For 6 point defects in crystals that contain oxygen, the change in volume per atom, maximum gap near the Fermi level and distance to the site's neighbours were calculated with r2SCAN+rVV10 using the unnamed code. The results are collected in the following table.

| crystal | crystal structure | defect | change in volume (%) | max. gap near the Fermi level (eV) | mean distance to neighbours (Å) |
|---|---|---|---|---|---|
| Mg2ZnSn5O8 | Pmm2 | Li-doped, cell of 32 atoms | -2.0 | 1.15 | 2.0102 |
| Mg3Sn5O8 | P4mm | Ge-doped, cell of 32 atoms | -0.7 | 1.28 | 2.0891 |
| Sn3O4 | P2_1/c | Sb-doped, cell of 28 atoms | -2.3 | 1.21 | 2.0229 |
| TiO2 | P4_2/mnm | Pt-doped, cell of 24 atoms | 0.8 | 1.34 | 1.9975 |
| MgZn2O3 | P3m1 | Li-doped, cell of 48 atoms | -0.7 | 1.90 | 1.9783 |
| CaCdC2O6 | R-3 | Lu-doped, cell of 40 atoms | 1.1 | 3.86 | 2.2253 |

Of the crystals in the table, Lu-doped CaCdC2O6 has the largest maximum gap near the Fermi level (3.86 eV) and Li-doped Mg2ZnSn5O8 the smallest (1.15 eV). In most cases, a crystal with a larger maximum gap near the Fermi level also has a larger change in volume per atom. Comparing Sb-doped Sn3O4 with Li-doped Mg2ZnSn5O8 gives a counterexample. The maximum gap near the Fermi level is larger for Sb-doped Sn3O4 (1.21 eV against 1.15 eV), while the change in volume per atom is smaller (-2.3 % against -2.0 %).